### Computed effective electron mass, volume per atom and density of crystals that contain magnesium

This table lists the effective electron mass, volume per atom and density of 6 crystals that contain magnesium. All values were calculated with PBE in CP2K 2026.2. These results say nothing about whether each crystal can be made. Some of them exist only on paper.

| crystal | electron mass (mₑ) | volume per atom (Å³) | density (g/cm³) |
|---|---|---|---|
| CaMgWMoO8 (I-4) | 2.058 | 12.501 | 5.23 |
| MgAl2C2 (P-3m1) | 0.349 | 11.640 | 2.92 |
| Mg4SiGeO8 (C2/m) | 0.338 | 10.519 | 3.68 |
| CaMg2CdS4 (Cm) | 0.246 | 26.354 | 2.59 |
| Mg3Se2S (Imm2) | 0.200 | 26.172 | 2.78 |
| MgCd2Te2Se (Cm) | 0.083 | 33.590 | 4.81 |

In most cases a larger volume per atom goes with a smaller effective electron mass. Compare CaMgWMoO8 with Mg4SiGeO8. The volume per atom is 12.501 Å³ for CaMgWMoO8 and 10.519 Å³ for Mg4SiGeO8. By the tendency, you would expect the opposite of what we find: the effective electron mass of CaMgWMoO8 is larger, 2.058 mₑ against 0.338 mₑ. Of all crystals here, CaMgWMoO8 has the largest effective electron mass: 2.058 mₑ. MgCd2Te2Se has the smallest effective electron mass: 0.083 mₑ.